I ran PBE calculations in GPAW on 10 carbon vacancies in crystals that contain carbon, and the table below collects their maximum shift of a host atom, outward shift of the neighbours and defect formation energy.

| crystal | crystal structure | defect | max. shift of a host atom (Å) | mean outward shift of neighbours (Å) | defect formation energy (eV) |
|---|---|---|---|---|---|
| Ti2Si3C5 | P3m1 | C vacancy (site 2 of 5), cell of 29 atoms | 0.202 | 0.0 | 2.543 |
| TiWPC | P-6m2 | C vacancy, cell of 31 atoms | 0.080 | 0.0 | 1.030 |
| Si2GeC3 | P3m1 | C vacancy (next to 1 Ge and 3 Si), cell of 23 atoms | 0.159 | 0.0 | 3.489 |
| Hf2Ti3NbC6 | C2/m | C vacancy (next to 2 Hf, 1 Nb and 3 Ti), cell of 23 atoms | 0.126 | 0.1 | 1.063 |
| MnCO3 | R-3c | C vacancy, cell of 39 atoms | 0.496 | 0.4 | 3.343 |
| Si2Pb3C3 | – | C vacancy (site 1 of 3), sheet, cell of 31 atoms | 1.669 | -1.7 | -1.902 |
| SiC7 | P-42m | C vacancy (site 2 of 3), −1% biaxial strain in the (001) plane, cell of 31 atoms | 0.253 | 0.0 | 3.081 |
| SiC | Cm | C vacancy (next to 3 C), cell of 29 atoms | 0.470 | 0.4 | 1.347 |
| GeSiC2 | P-4m2 | C vacancy, cell of 31 atoms | 0.130 | 0.0 | 3.705 |
| Ge7C | P-43m | C vacancy, cell of 31 atoms | 0.170 | -0.2 | -0.522 |

Of all entries, the C vacancy in Si2Pb3C3 shows the largest maximum shift of a host atom, 1.669 Å. At the other end is the C vacancy in TiWPC, with 0.080 Å. The maximum shift of a host atom does not follow the defect formation energy in any clear way here. I treat the defects as neutral, with energies for exchange of atoms with the pure elements.